Values of net spin moment per atom and density of states near the Fermi level calculated for films that contain cobalt

The table lists the net spin moment per atom and density of states near the Fermi level of 7 films that contain cobalt, calculated with RPBE in SIESTA 5.4.2. The calculations rest on structures relaxed earlier with PBE.

```
crystal,crystal structure,film,net moment per atom (μB),DOS within 0.2 eV of the Fermi level (states/eV per atom)
Fe2Co5(100),–,"8 Å, Fe at the surface",2.0,1.186
FeCoNi(100),Imm2,6.2 Å,1.8,1.147
CoAg(11-20),WC type,5.4 Å,0.9,1.219
Fe3Co2Ni(010),Cmmm,5.8 Å,2.1,1.003
FeCo5Ru(100),–,"8 Å, Ru at the surface",1.8,1.261
MnFeCo5(100),–,"8 Å, Mn at the surface",2.2,1.098
FeCo(010),Cmmm,16.1 Å,2.2,0.833
```

The density of states near the Fermi level broadly decreases as the net spin moment per atom increases across the table. Compared with FeCoNi(100), Fe2Co5(100) has a larger net spin moment per atom (2.0 μB against 1.8 μB) but a higher density of states near the Fermi level (1.186 states/eV per atom against 1.147 states/eV per atom), contrary to the trend.